Degree of spin polarisation near the Fermi level, maximum atomic spin moment and volume per atom of crystals that contain iron

The table gives degree of spin polarisation near the Fermi level, maximum atomic spin moment and volume per atom for 13 crystals that contain iron, calculated with PBE in Quantum ESPRESSO. Mean atomic masses come from the formulas, not from the calculations.

```
crystal,structure,degree of spin polarisation (%),max. spin moment of an atom (μB),mean atomic mass (u),volume per atom (Å³)
FeCoB,Ima2,24.3,2.108,41.9,8.90
FeCo3,Pmm2,72.4,2.546,58.2,11.12
FeCo2,CdI2 type,66.8,2.563,57.9,11.27
FeNi2Si,Heusler,38.2,2.792,50.3,11.33
Fe4Co,R-3m,14.6,2.656,56.5,11.61
La2VFeO6,P4/mmm,9.1,2.714,48.1,11.88
FeCo2Pt,Heusler,79.9,2.898,92.2,12.69
Fe2CoPt,P2/m,67.0,2.825,91.4,12.81
FeCoPt,P3m1,69.2,2.828,103.3,13.16
Fe2Pd,Fmmm,62.8,2.884,72.7,13.35
FePbO2,P4/mmm,72.9,2.781,73.8,14.29
FePb,P2_13,57.0,2.714,131.5,19.68
CsFeMoP2,I-4m2,43.9,2.197,69.3,23.18
```

Where the degree of spin polarisation near the Fermi level is higher, the mean atomic mass is mostly higher too. The tendency fails for FeCo3 and FePb: degree of spin polarisation near the Fermi level 72.4 % against 57.0 %, mean atomic mass 58.2 u against 131.5 u. The crystal with the higher degree of spin polarisation near the Fermi level, FeCo3, has the lower mean atomic mass. PBE usually overestimates volumes slightly and therefore underestimates densities slightly.